Crystals of three elements, calculated minimum direct gaps

I calculated the minimum direct gaps for 16 crystals of three elements with LDA+U, using GPAW, and list the results below. All structures used here had first been relaxed with rev-vdW-DF2. Note on the table: the mean atomic mass is taken from the formula and is not a calculated quantity.

\begin{tabular}{lrr}
\hline
crystal & minimum direct gap (eV) & mean atomic mass (u) \\
\hline
MnPO3 (C2/m) & 3.441 & 26.78 \\
GeSiO3 (R-3) & 3.638 & 29.74 \\
MgGeO2 (P4mm) & 2.076 & 32.23 \\
TiGeO3 (R-3) & 1.548 & 33.70 \\
MnPS3 (C2/m) & 2.002 & 36.42 \\
MgGe3O4 (I4mm) & 1.857 & 38.27 \\
MgGe3O4 (Amm2) & 1.744 & 38.27 \\
MgSnO2 (P4mm) & 1.993 & 43.75 \\
Mg3Sn5O8 (P4mm) & 1.351 & 49.65 \\
ZnSnO2 (P4mm) & 1.874 & 54.02 \\
MgSn3O4 (I4mm) & 1.972 & 55.55 \\
MgSn3O4 (Amm2) & 2.049 & 55.55 \\
GeSnO2 (P4mm) & 1.918 & 55.83 \\
GeSn7O8 (Cm) & 1.508 & 64.47 \\
MgPbO2 (P4mm) & 2.344 & 65.88 \\
MgPb3O4 (I4mm) & 2.159 & 88.74 \\
\hline
\end{tabular}

Of all entries, GeSiO3 shows the largest minimum direct gap (3.638 eV) and Mg3Sn5O8 the smallest (1.351 eV). In this set, knowing the mean atomic mass of a crystal tells little about its minimum direct gap. I find no consistent direction in minimum direct gap as one element moves down its group: MgGeO2 2.076 eV, MgSnO2 1.993 eV, MgPbO2 2.344 eV.